Here you'll find 9 films with (110) faces. For each, the surface energy and mean nearest-neighbour distance were calculated with PET-MAD-S 1.6 in UPET.

| crystal | crystal structure | film | surface energy (J/m²) | mean nearest-neighbour distance (Å) |
|---|---|---|---|---|
| Cs2RbI3(110) | I4/mmm | 3.8 Å | 0.104 | 3.7750 |
| CdTe(110) | zinc blende | 4.7 Å | 0.238 | 2.7605 |
| AgGaS2(110) | I-42d | 4.1 Å | 0.400 | 2.2636 |
| AlP(110) | zinc blende | 15.5 Å | 0.983 | 2.3492 |
| NiCuAgSn(110) | F-43m | 6.6 Å | 1.054 | 2.6195 |
| TiO2(110) | I4_1/amd | 6.7 Å | 1.540 | 1.8439 |
| HfTiCN(110) | P4/mmm | 4.5 Å | 1.734 | 2.1203 |
| TiPtSi(110) | half-Heusler | 6.3 Å | 2.198 | 2.4662 |
| Ti2N(110) | I4_1/amd | 10.2 Å | 3.064 | 2.0056 |

- Crystals with a higher surface energy tend to have a smaller mean nearest-neighbour distance.
- NiCuAgSn(110) doesn't follow this tendency: its surface energy is higher than that of AgGaS2(110) (1.054 J/m² against 0.400 J/m²), yet its mean nearest-neighbour distance is larger (2.6195 Å against 2.2636 Å).
- A further case is TiPtSi(110) compared with TiO2(110). With 2.198 J/m² against 1.540 J/m², the surface energy of TiPtSi(110) is higher, yet its mean nearest-neighbour distance is larger: 2.4662 Å for TiPtSi(110) and 1.8439 Å for TiO2(110).